## Longitudinal speed of sound, transverse speed of sound and Poisson's ratio of crystals of space group Amm2

For 18 crystals of space group Amm2, the longitudinal speed of sound, transverse speed of sound and Poisson's ratio were calculated with EAM. The calculations were run in LAMMPS, and the results are collected in the table. No calculation is needed for the mean atomic mass, which is given by the formula.

```json
[
  {"crystal": "Fe6CoNi", "mean atomic mass (u)": 57, "longitudinal speed of sound (km/s)": 5.668, "transverse speed of sound (km/s)": 2.917, "Poisson's ratio": 0.32},
  {"crystal": "Fe6CoPd", "mean atomic mass (u)": 63, "longitudinal speed of sound (km/s)": 5.660, "transverse speed of sound (km/s)": 2.898, "Poisson's ratio": 0.32},
  {"crystal": "Fe6CoPt", "mean atomic mass (u)": 74, "longitudinal speed of sound (km/s)": 5.516, "transverse speed of sound (km/s)": 2.829, "Poisson's ratio": 0.32},
  {"crystal": "Co9Cu", "mean atomic mass (u)": 59, "longitudinal speed of sound (km/s)": 5.535, "transverse speed of sound (km/s)": 2.737, "Poisson's ratio": 0.34},
  {"crystal": "Ta2WMo3", "mean atomic mass (u)": 139, "longitudinal speed of sound (km/s)": 5.270, "transverse speed of sound (km/s)": 2.737, "Poisson's ratio": 0.32},
  {"crystal": "Ta3WMo2", "mean atomic mass (u)": 153, "longitudinal speed of sound (km/s)": 4.878, "transverse speed of sound (km/s)": 2.503, "Poisson's ratio": 0.32},
  {"crystal": "Fe2Co2NiPt", "mean atomic mass (u)": 81, "longitudinal speed of sound (km/s)": 4.982, "transverse speed of sound (km/s)": 2.401, "Poisson's ratio": 0.35},
  {"crystal": "Fe2CoNiPd2", "mean atomic mass (u)": 74, "longitudinal speed of sound (km/s)": 4.865, "transverse speed of sound (km/s)": 2.296, "Poisson's ratio": 0.36},
  {"crystal": "Fe3CoNiPd", "mean atomic mass (u)": 65, "longitudinal speed of sound (km/s)": 4.795, "transverse speed of sound (km/s)": 2.241, "Poisson's ratio": 0.36},
  {"crystal": "Fe2CoPd3", "mean atomic mass (u)": 82, "longitudinal speed of sound (km/s)": 4.742, "transverse speed of sound (km/s)": 2.140, "Poisson's ratio": 0.37},
  {"crystal": "CoNi2Pd3", "mean atomic mass (u)": 83, "longitudinal speed of sound (km/s)": 4.649, "transverse speed of sound (km/s)": 2.130, "Poisson's ratio": 0.37},
  {"crystal": "Fe2NiCu4Pt", "mean atomic mass (u)": 77, "longitudinal speed of sound (km/s)": 4.306, "transverse speed of sound (km/s)": 2.105, "Poisson's ratio": 0.34},
  {"crystal": "Fe2Ni2Pd3Pt", "mean atomic mass (u)": 93, "longitudinal speed of sound (km/s)": 4.453, "transverse speed of sound (km/s)": 2.103, "Poisson's ratio": 0.36},
  {"crystal": "Co2NiPt", "mean atomic mass (u)": 93, "longitudinal speed of sound (km/s)": 4.648, "transverse speed of sound (km/s)": 2.100, "Poisson's ratio": 0.37},
  {"crystal": "Fe3NiPdPt", "mean atomic mass (u)": 88, "longitudinal speed of sound (km/s)": 4.351, "transverse speed of sound (km/s)": 2.035, "Poisson's ratio": 0.36},
  {"crystal": "Co2Ni2PdPt3", "mean atomic mass (u)": 116, "longitudinal speed of sound (km/s)": 4.448, "transverse speed of sound (km/s)": 2.010, "Poisson's ratio": 0.37},
  {"crystal": "Fe9NiPdPt", "mean atomic mass (u)": 72, "longitudinal speed of sound (km/s)": 4.343, "transverse speed of sound (km/s)": 1.947, "Poisson's ratio": 0.37},
  {"crystal": "CuAg6Pt7", "mean atomic mass (u)": 148, "longitudinal speed of sound (km/s)": 3.667, "transverse speed of sound (km/s)": 1.744, "Poisson's ratio": 0.35}
]
```

Among the listed crystals, the longitudinal speed of sound is highest for Fe6CoNi, at 5.668 km/s, and lowest for CuAg6Pt7, at 3.667 km/s. Crystals with a higher transverse speed of sound tend to have a higher longitudinal speed of sound as well.

An exception is found for Fe2NiCu4Pt and Co2Ni2PdPt3: the transverse speed of sound of Fe2NiCu4Pt is higher (2.105 km/s against 2.010 km/s), yet its longitudinal speed of sound is lower (4.306 km/s against 4.448 km/s). Averaged over the 9 crystals that contain platinum, the longitudinal speed of sound is 4.524 km/s. For the remaining crystals, the average is 5.118 km/s.